Crystals that contain molybdenum: formation energy, mean nearest-neighbour distance, product of resistivity and mean free path and Fermi velocity

The formation energy, mean nearest-neighbour distance, product of resistivity and mean free path and Fermi velocity below were calculated for 11 crystals that contain molybdenum with r2SCAN, using the unnamed code.

```
crystal            formation energy (eV/atom)  mean nearest-neighbour distance (Å)  resistivity × mean free path (×10⁻¹⁶ Ω m²)  mean Fermi velocity (×10⁵ m/s)
TiTaMo2 (P2/m)                        -0.0753                                2.710                                        5.98                            4.14
TiMo2 (CdI2 type)                     -0.1245                                2.693                                        7.01                            4.07
TiCo2Mo (Cmmm)                         0.0191                                2.589                                        6.44                            3.57
Mo2SiC (Pmm2)                         -0.0126                                2.280                                       12.46                            4.04
NbMoSi (P3m1)                          0.0947                                2.500                                        8.61                            5.98
TiMoSi (P3m1)                         -0.0454                                2.515                                       16.00                            3.44
VMoC2 (R3m)                            0.1581                                1.967                                        8.90                            3.50
Ti2NiMo (Heusler)                     -0.2867                                2.652                                       15.45                            3.52
AlNiWMo (F-43m)                       -0.0220                                2.640                                        9.96                            3.25
TiMo (Cmmm)                           -0.0738                                2.660                                        5.72                            4.59
VMoC2 (R-3m)                          -0.2575                                2.110                                        6.12                            5.17
```

In most cases, a crystal with a larger product of resistivity and mean free path has a lower Fermi velocity. NbMoSi and TiTaMo2 are an exception. With 8.61 ×10⁻¹⁶ Ω m² against 5.98 ×10⁻¹⁶ Ω m², NbMoSi has the larger product of resistivity and mean free path, yet its Fermi velocity of 5.98 ×10⁵ m/s is higher than the 4.14 ×10⁵ m/s of TiTaMo2. A further exception: with 12.46 ×10⁻¹⁶ Ω m² against 8.90 ×10⁻¹⁶ Ω m², Mo2SiC has a larger product of resistivity and mean free path than VMoC2 (R3m), yet a higher Fermi velocity (4.04 ×10⁵ m/s against 3.50 ×10⁵ m/s). NbMoSi has the highest Fermi velocity in the table, 5.98 ×10⁵ m/s, and AlNiWMo the lowest Fermi velocity, 3.25 ×10⁵ m/s.